# Effective electron mass and mean nearest-neighbour distance in crystals of three elements

The table below lists the effective electron mass and mean nearest-neighbour distance of 15 crystals of three elements. I calculated all values with PBE+D3(BJ) in Quantum ESPRESSO 7.5.

<table>
<tr><th>crystal</th><th>structure</th><th>electron mass (mₑ)</th><th>mean nearest-neighbour distance (Å)</th></tr>
<tr><td>LaIO</td><td>P4/nmm</td><td>0.771</td><td>2.752</td></tr>
<tr><td>BiSbS3</td><td>P2_1/m</td><td>0.202</td><td>2.668</td></tr>
<tr><td>LiBiCl4</td><td>C2/m</td><td>0.780</td><td>2.630</td></tr>
<tr><td>BiIO</td><td>Pnma</td><td>0.456</td><td>2.542</td></tr>
<tr><td>ZnCdCl4</td><td>C2/m</td><td>0.373</td><td>2.511</td></tr>
<tr><td>GeSnS4</td><td>P2/m</td><td>0.519</td><td>2.463</td></tr>
<tr><td>Ga4Se3S</td><td>P3m1</td><td>0.135</td><td>2.434</td></tr>
<tr><td>Al2SeS</td><td>P-6m2</td><td>0.504</td><td>2.382</td></tr>
<tr><td>SiPBr</td><td>Ima2</td><td>0.504</td><td>2.261</td></tr>
<tr><td>ZnGeN2</td><td>R-3m</td><td>0.399</td><td>2.080</td></tr>
<tr><td>AlB3As4</td><td>P-6m2</td><td>0.302</td><td>2.077</td></tr>
<tr><td>AlB7P8</td><td>P-6m2</td><td>0.391</td><td>1.882</td></tr>
<tr><td>Ge2CO2</td><td>I-4m2</td><td>0.284</td><td>1.846</td></tr>
<tr><td>AgSO3</td><td>P2_1/m</td><td>0.898</td><td>1.694</td></tr>
<tr><td>CaH2O2</td><td>P-3m1</td><td>0.485</td><td>1.258</td></tr>
</table>

AgSO3 has the largest effective electron mass here (0.898 mₑ), while Ga4Se3S sits at the other end with 0.135 mₑ. There is no obvious pattern connecting the mean nearest-neighbour distance with the effective electron mass in this set. Nearly equal mean nearest-neighbour distances need not mean similar effective electron masses. GeSnS4 has 2.463 Å and 0.519 mₑ, Ga4Se3S has 2.434 Å and 0.135 mₑ.